Listed below are 14 crystals that contain selenium together with their minimum direct gaps. The values come from r2SCAN+rVV10 calculations performed in VASP. The crystal structures used here had previously been relaxed with PBE+D3(BJ). The mean atomic mass given in the table is derived from the composition alone.

```
crystal     structure  mean atomic mass (u)  minimum direct gap (eV)
Bi3SbTe5Se         Cm                   147                      0.3
W4TeSe7          P3m1                   118                      1.3
Sb2Te2Se         R-3m                   116                      0.3
WSe2         P6_3/mmc                   114                      1.7
W4Se7S           P3m1                   110                      1.2
GaIn3TeSe3       P3m1                    97                      0.6
CdSbSe3          C2/m                    94                      1.0
Mo3TeSe4S          Cm                    85                      1.3
WMoSe2S2          R3m                    84                      1.6
Y2TeSeO           R3m                    80                      1.4
WMo3Se3S5        P3m1                    72                      1.5
MoSeS          P6_3mc                    69                      1.7
Al4Se3S         P-6m2                    47                      2.7
Al2SeS             Cm                    41                      1.9
```

For Sb2Te2Se the mean atomic mass is 116 u and the minimum direct gap 0.3 eV. For WSe2 the values are 114 u and 1.7 eV, so only the minimum direct gap differs appreciably. A higher mean atomic mass usually goes with a smaller minimum direct gap in this table. A case that does not fit is the comparison of WSe2 (mean atomic mass 114 u, minimum direct gap 1.7 eV) with Mo3TeSe4S (mean atomic mass 85 u, minimum direct gap 1.3 eV), where the higher mean atomic mass is accompanied by a larger minimum direct gap. For the 3 entries that contain antimony, the minimum direct gap averages 0.5 eV. The corresponding mean for the other entries is 1.5 eV.